**Calculated band gap and effective electron mass across crystals of space group Cm**

Here are 12 crystals of space group Cm with their band gap and effective electron mass. None of these numbers were measured. They come from PBE calculations run in Quantum ESPRESSO 7.5. The mean atomic mass is simply worked out from the chemical formula, not from the calculations.

```
crystal	band gap (eV)	mean atomic mass (u)	electron mass (mₑ)
Y2SiGeO7	4.44	35.5	0.49
La2SiGeO7	4.32	44.6	0.56
MgZnSi2O6	3.18	24.2	0.36
Ca4B3SbO10	2.92	26.4	0.90
Rb6AlGaO6	2.46	50.4	0.38
Rb6AlInO6	1.93	53.6	0.41
Be3HgS4	1.79	44.5	0.27
Zn3Al2GaIn3O12	1.55	40.8	0.23
Rb6AlTlO6	1.37	60.0	0.50
Sc2GaIn3N6	0.68	49.0	0.11
MgZnCd2O4	0.56	47.3	0.13
Cd3TeSeS	0.41	96.0	0.06
```

The effective electron mass ranges from 0.06 mₑ for Cd3TeSeS up to 0.90 mₑ for Ca4B3SbO10. Sort the crystals by band gap, and the effective electron mass mostly climbs along with it. MgZnSi2O6 and Rb6AlTlO6 go against the trend. The band gap is 3.18 eV for MgZnSi2O6 and 1.37 eV for Rb6AlTlO6. But the effective electron mass is 0.36 mₑ for MgZnSi2O6 and 0.50 mₑ for Rb6AlTlO6, so it is smaller for MgZnSi2O6. On average, the effective electron mass is 0.44 mₑ for the 9 crystals that contain oxygen, and 0.15 mₑ for the others. The effective electron mass climbs steadily in the series Rb6AlGaO6 0.38 mₑ, Rb6AlInO6 0.41 mₑ, Rb6AlTlO6 0.50 mₑ. Each step replaces one element with the next one down the same group. Keep in mind that a calculated crystal is not always a real one. These results do not show whether each can be made, and some exist only on paper.